### Crystals of space group C2/c, band gap on the k-point mesh, maximum atomic spin moment, formation energy and volume per atom

The 13 crystals of space group C2/c in the table are listed with their band gap on the k-point mesh, maximum atomic spin moment, formation energy and volume per atom. These were obtained from calculations with PBE+U in VASP. Zero stands for any gap under 0.1 eV.

| crystal | gap on the k-point mesh (eV) | max. spin moment of an atom (μB) | formation energy (eV/atom) | volume per atom (Å³) |
|---|---|---|---|---|
| Eu2InPd2 | 0.00 | 6.75 | -0.68 | 25.6 |
| EuPt2B2 | 0.00 | 6.68 | -0.60 | 15.5 |
| LaMn2O4 | 1.46 | 4.54 | -2.64 | 13.2 |
| In2FeNiO6 | 0.00 | 4.19 | -1.56 | 11.3 |
| CsMnCuF6 | 0.74 | 3.82 | -2.59 | 16.5 |
| K3NaMnO4 | 0.44 | 3.79 | -1.60 | 20.0 |
| Sr2MnAs2O9 | 0.19 | 3.19 | -2.33 | 13.3 |
| CoAg2F5 | 0.68 | 3.19 | -1.75 | 14.2 |
| TaCoPbO5 | 1.01 | 3.01 | -2.25 | 14.3 |
| NaCrCu2F7 | 0.00 | 2.95 | -2.39 | 13.0 |
| Na2CoNiO3 | 1.45 | 2.61 | -1.35 | 12.6 |
| VTlF4 | 2.26 | 1.90 | -2.87 | 16.5 |
| LiVSi2O6 | 2.37 | 1.89 | -2.98 | 10.8 |

In the table, EuPt2B2 has the highest formation energy, at -0.60 eV/atom, and LiVSi2O6 has the lowest formation energy, at -2.98 eV/atom. A larger band gap on the k-point mesh generally goes with a lower formation energy.

Compare Na2CoNiO3 with NaCrCu2F7: the band gap on the k-point mesh is 1.45 eV and 0.00 eV, so Na2CoNiO3 has the larger band gap on the k-point mesh. The formation energy of Na2CoNiO3 (-1.35 eV/atom) is nevertheless higher than that of NaCrCu2F7 (-2.39 eV/atom). With band gap on the k-point mesh values of 1.46 eV and 1.45 eV, LaMn2O4 and Na2CoNiO3 are nearly alike in this respect, yet their formation energy is -2.64 eV/atom and -1.35 eV/atom, respectively.